Change in volume per atom and distance to the site's neighbours calculated for point defects in crystals that contain oxygen

We calculated the change in volume per atom and distance to the site's neighbours of 9 point defects in crystals that contain oxygen with PBEsol in VASP 6.6.1. The results are collected in the table.

| crystal | crystal structure | defect | change in volume (%) | mean distance to neighbours (Å) |
|---|---|---|---|---|
| CaRhO3 | Cmcm | 8.33% N | −0.15 | 1.7958 |
| TiZnO3 | C2/m | Mg-doped, cell of 30 atoms | −0.12 | 2.1072 |
| MgZnCdO3 | P3m1 | N-doped, cell of 24 atoms | 0.09 | 2.2150 |
| Ba2ScTaO6 | Pmm2 | N-doped, cell of 40 atoms | 0.22 | 1.9728 |
| MgZn3O4 | Pmc2_1 | 6.25% N | 0.41 | 1.9762 |
| AlCuO2 | R-3m | Mn-doped, cell of 28 atoms | 0.71 | 1.8895 |
| Mg2ZnHgO4 | Pmmm | 12.5% Sb, +1% biaxial strain in the (100) plane | 2.97 | 2.3681 |
| Mg2ZnCdO4 | Cmmm | 12.5% F, −2% biaxial strain in the (110) plane | 3.01 | 2.2807 |
| SnO2 | rutile | 25% Ge | 34.67 | 2.5487 |

SnO2 with 25% Ge shows the largest distance to the site's neighbours in the table, 2.5487 Å, while CaRhO3 with 8.33% N shows the smallest, 1.7958 Å. Crystals with a larger change in volume per atom mostly have a larger distance to the site's neighbours as well. The tendency fails for Mn-doped AlCuO2 and Mg-doped TiZnO3. Although Mn-doped AlCuO2 has the larger change in volume per atom, 0.71 % against −0.12 %, its distance to the site's neighbours of 1.8895 Å is smaller than the 2.1072 Å of Mg-doped TiZnO3.